### Crystals of space group Cmc2_1 compared by band gaps

The table lists the band gaps of 10 crystals of space group Cmc2_1, calculated with PBE in FLEUR MaX-R8.1. Prior to these calculations, each structure was relaxed using PBEsol. Unlike the other columns, the mean atomic mass follows directly from the formula.

| crystal | mean atomic mass (u) | band gap (eV) |
|---|---|---|
| AlB2N3 | 15.1 | 5.0 |
| NaSi2N3 | 20.2 | 4.3 |
| Al2GaN3 | 27.6 | 3.4 |
| Ti2N2O | 27.9 | 2.1 |
| MgZn2O3 | 33.8 | 1.7 |
| Si2SnC3 | 35.2 | 2.5 |
| Al3SbAs2 | 58.8 | 1.5 |
| CoPt3Si4 | 94.6 | 0.0 |
| Pt4Si3Ge | 117.2 | 0.0 |
| PdBi | 157.7 | 0.0 |

Taken as a group, the 4 crystals that contain nitrogen have a mean band gap of 3.7 eV, while the others have one of 0.9 eV. Broadly, a higher mean atomic mass goes with a smaller band gap in this set. Despite a mean atomic mass of 35.2 u, higher than the 27.9 u of Ti2N2O, Si2SnC3 has a band gap of 2.5 eV, which is larger than the 2.1 eV of Ti2N2O.